## Computed Fermi velocity and density of selected crystals that contain zirconium

I calculated the Fermi velocity and density for 8 crystals that contain zirconium with optB88-vdW, using CP2K, and list the results below.

```
crystal	structure	mean Fermi velocity (×10⁵ m/s)	density (g/cm³)
ZrTiN2	R-3m	6.526	6.4
ZrN	zinc blende	6.484	5.7
ZrTaN2	P-3m1	4.865	10.7
Zr2Pd	I4/mmm	4.032	7.9
ZrNbSiC	R3m	3.138	6.1
ZrF	R-3m	2.405	5.5
ZrCl	R-3m	2.079	4.7
ZrBr	R-3m	1.564	5.6
```

I find the largest value of Fermi velocity for ZrTiN2, 6.526 ×10⁵ m/s, and the smallest for ZrBr, 1.564 ×10⁵ m/s. Crystals with a higher Fermi velocity mostly have a higher density as well. ZrTiN2 and ZrTaN2 go against this: ZrTiN2 has the higher Fermi velocity of the two (6.526 ×10⁵ m/s against 4.865 ×10⁵ m/s), yet its density is lower (6.4 g/cm³ against 10.7 g/cm³). The series ZrF 2.405 ×10⁵ m/s, ZrCl 2.079 ×10⁵ m/s, ZrBr 1.564 ×10⁵ m/s changes only one element, down the group, and the Fermi velocity decreases each time.